The table below lists the minimum direct gap, ionisation energy, surface energy and electron affinity of 6 films that contain phosphorus. All values were calculated with r2SCAN in VASP.

\begin{tabular}{lrrrrrr}
\hline
crystal & crystal structure & film & minimum direct gap (eV) & ionisation energy (eV) & surface energy (J/m²) & electron affinity (eV) \\
\hline
In5Sb2P3(11-20) & R3m & 6.5 Å & 0.82 & 5.16 & 0.55 & 4.42 \\
GaP(110) & zinc blende & 13.6 Å & 2.00 & 5.55 & 0.92 & 4.31 \\
Mg4PBr5(10-10) & P-62m & 20.4 Å & 2.92 & 5.67 & 0.13 & 2.94 \\
NaSnP(11-20) & P6\_3mc & 7.9 Å & 1.20 & 3.80 & 0.62 & 2.61 \\
Ga3As2P(100) & I-4m2 & 6.0 Å & 1.05 & 5.34 & 0.82 & 4.83 \\
AlGa3PN3(010) & Cm & 8.3 Å & 1.62 & 5.25 & 0.91 & 3.63 \\
\hline
\end{tabular}

In general, the minimum direct gap tends to be larger where the ionisation energy is higher. One deviation concerns In5Sb2P3(11-20) and NaSnP(11-20). The ionisation energy is higher for In5Sb2P3(11-20), at 5.16 eV against 3.80 eV, but the minimum direct gap of In5Sb2P3(11-20), 0.82 eV, is smaller than that of NaSnP(11-20), 1.20 eV.